For each of 6 crystals that contain tellurium, the file records the density, mean nearest-neighbour distance and maximum zone-centre phonon frequency without LO shift as calculated with AM05 using Quantum ESPRESSO.

| crystal | structure | density (g/cm³) | mean nearest-neighbour distance (Å) | max. phonon at Γ, no LO shift (cm⁻¹) |
|---|---|---|---|---|
| BiTe | rock salt | 8.511 | 3.202 | 99.68 |
| PbTe | rock salt | 8.243 | 3.231 | 35.58 |
| CdTe | rock salt | 7.296 | 3.011 | 82.82 |
| ZnTe | rock salt | 7.101 | 2.826 | 88.14 |
| LaTe | rock salt | 6.758 | 3.199 | 154.29 |
| CdTe | wurtzite | 5.713 | 2.828 | 141.08 |

As a rule, though not without exception, a higher density is accompanied by a larger mean nearest-neighbour distance in this set. BiTe and PbTe go against this tendency. The density of BiTe is higher (8.511 g/cm³ compared with 8.243 g/cm³), but its mean nearest-neighbour distance, at 3.202 Å, is smaller than the 3.231 Å of PbTe. Of the crystals listed, CdTe (wurtzite) has the lowest density (5.713 g/cm³) and BiTe the highest (8.511 g/cm³).